## Mean nearest-neighbour distance and surface energy of films with (10-10) faces that contain tellurium

For 11 films with (10-10) faces that contain tellurium we have calculated the mean nearest-neighbour distance and surface energy with r2SCAN, using VASP 6.6.1, and the results are collected in the following table.

```
crystal             crystal structure    film  mean nearest-neighbour distance (Å)  surface energy (J/m²)
ZnTe(10-10)                    P6_3mc  11.1 Å                                 2.58                    0.4
Cd3TeSe2(10-10)                P6_3mc  11.4 Å                                 2.65                    0.3
Mg3Zn2CdTe6(10-10)               P31m   6.7 Å                                 2.66                    0.3
FePdTe2(10-10)                  P-3m1  10.3 Å                                 2.73                    0.4
MgTe(10-10)                    P6_422  10.3 Å                                 2.75                    0.4
PtTe(10-10)                 NiAs type   7.3 Å                                 2.76                    0.3
PdTe(10-10)                 NiAs type  14.4 Å                                 2.77                    0.5
CdTe(10-10)                  wurtzite   7.9 Å                                 2.77                    0.2
HgTe(10-10)                  wurtzite  12.0 Å                                 2.80                    0.1
Pb6Te5Se(10-10)                 P-3m1   7.8 Å                                 3.01                    0.4
NaLaTe2(10-10)                   R-3m   6.6 Å                                 3.06                    0.6
```

The largest mean nearest-neighbour distance in the table belongs to NaLaTe2(10-10) (3.06 Å), the smallest to ZnTe(10-10) (2.58 Å). Between the mean nearest-neighbour distance and the surface energy no clear relation can be seen in this table.